Table of maximum gap near the Fermi level, outward shift of the neighbours and defect formation energy for point defects in crystals that contain titanium

For 13 point defects in crystals that contain titanium, the maximum gap near the Fermi level, outward shift of the neighbours and defect formation energy were calculated with PBEsol, using VASP 6.6.1. The table collects the results.

```
crystal	crystal structure	defect	max. gap near the Fermi level (eV)	mean outward shift of neighbours (Å)	defect formation energy (eV)
ZrHf2TiO8	Pm	O vacancy (next to 1 Hf and 2 Zr), cell of 23 atoms	2.7	-0.001	5.92
Hf3TiO8	P-43m	O vacancy (3-fold site), cell of 23 atoms	2.6	-0.008	6.15
Ti3GeO8	Pm	O vacancy (site 4 of 8), cell of 23 atoms	2.1	0.041	3.95
CaTi2PbO6	P4mm	Pb-on-Ti antisite (site 1 of 2), cell of 40 atoms	1.9	0.130	8.49
Na2Ti3Cl8	R3m	Na vacancy (site 1 of 2), cell of 25 atoms	0.3	0.015	1.18
Hf3Ti3N4O6	Cm	Ti-on-Hf antisite (site 2 of 3), cell of 48 atoms	1.9	-0.070	0.87
Mg2TiGeO6	R3	Ti vacancy, cell of 39 atoms	2.6	0.215	15.12
TiSi2O6	C222	O vacancy (next to 2 Si), cell of 35 atoms	3.7	-0.309	5.53
HfTiO4	Pmc2_1	Ti-on-Hf antisite, cell of 24 atoms	2.7	-0.105	1.01
TiO2	P2_1/c	Ti vacancy, cell of 23 atoms	1.9	0.162	14.90
Zr2HfTiO8	Pm	O vacancy (site 6 of 8), cell of 23 atoms	2.5	-0.034	5.41
NaTi2BiO6	R3	Na vacancy, cell of 39 atoms	2.3	0.063	4.41
HfTi4Pb5O15	Cm	Ti vacancy (site 2 of 4), cell of 24 atoms	1.1	0.259	11.59
```

The defect formation energy and the outward shift of the neighbours tend to rise together: a higher defect formation energy usually comes with a larger outward shift of the neighbours. The O vacancy in Hf3TiO8 and the Na vacancy in NaTi2BiO6 go against the tendency. With 6.15 eV against 4.41 eV, the defect formation energy of the O vacancy in Hf3TiO8 is higher, while its outward shift of the neighbours, -0.008 Å, is smaller than that of the Na vacancy in NaTi2BiO6, 0.063 Å. Of all entries, the Ti vacancy in HfTi4Pb5O15 shows the largest outward shift of the neighbours and the O vacancy in TiSi2O6 the smallest outward shift of the neighbours.

Neutral defects only. The reference for exchanged atoms is the pure elements.